## Computed gap between filled and empty levels and maximum shift of a host atom across point defects in crystals that contain lithium

Using the unnamed code with r2SCAN, we calculated the gap between filled and empty levels and maximum shift of a host atom of 8 point defects in crystals that contain lithium. The results are tabulated here.

```
crystal	crystal structure	defect	gap between filled and empty levels (eV)	max. shift of a host atom (Å)
NaLiNb2O6	R3	Nb-on-Na antisite, cell of 40 atoms	0.000	0.4
KNaLi6Pb2O8	P1	Na interstitial, cell of 37 atoms	0.000	1.2
LiHO	–	Li vacancy, sheet, cell of 23 atoms	0.000	0.2
Li3Al2GaO6	C2/m	Ga-on-Al antisite, cell of 48 atoms	6.024	0.1
Li2MnN2	P-3m1	Mn vacancy, cell of 44 atoms	0.130	0.3
BaLiAgGeSe4	I-4	Li interstitial, cell of 33 atoms	0.000	2.0
LiH	rock salt	H vacancy, cell of 53 atoms	1.110	0.1
LiNbO3	R3c	Nb-on-Li antisite, cell of 40 atoms	0.453	0.2
```

A larger gap between filled and empty levels mostly goes with a smaller maximum shift of a host atom, though not in every case. An exception is the Mn vacancy in Li2MnN2, whose gap between filled and empty levels of 0.130 eV exceeds that of the Li vacancy in LiHO (0.000 eV), yet whose maximum shift of a host atom (0.3 Å) is larger than that of the Li vacancy in LiHO (0.2 Å).